These 10 films that contain germanium are listed with their mean nearest-neighbour distance and surface energy, which we calculated with PET-OMat-S in UPET.

| crystal | crystal structure | film | mean nearest-neighbour distance (Å) | surface energy (J/m²) |
|---|---|---|---|---|
| Ca2Pd2Ge(100) | Fdd2 | 9.9 Å | 2.68 | 1.0 |
| Ru2SiGe(110) | P4/mmm | 8.3 Å | 2.52 | 1.3 |
| PdPtGe2(010) | Pmc2_1 | 18.8 Å | 2.50 | 1.4 |
| Fe3Ge(111) | Cu3Au type | 4.1 Å | 2.47 | 1.6 |
| Li2GePbS4(100) | I-42m | 16.2 Å | 2.38 | 0.3 |
| CdGeP2(110) | I-42d | 6.1 Å | 2.37 | 0.6 |
| NiPdSiGe(100) | Pmn2_1 | 5.0 Å | 2.34 | 1.1 |
| Si3Ge2C(100) | I-4m2 | 3.6 Å | 2.09 | 0.8 |
| GeSnO4(010) | Cmmm | 6.6 Å | 1.95 | 0.8 |
| GeC(11-20) | R-3m | 16.3 Å | 1.76 | 1.5 |

Knowing the mean nearest-neighbour distance here tells you little about the surface energy. The surface energy spans from Li2GePbS4(100), at 0.3 J/m², to Fe3Ge(111), at 1.6 J/m².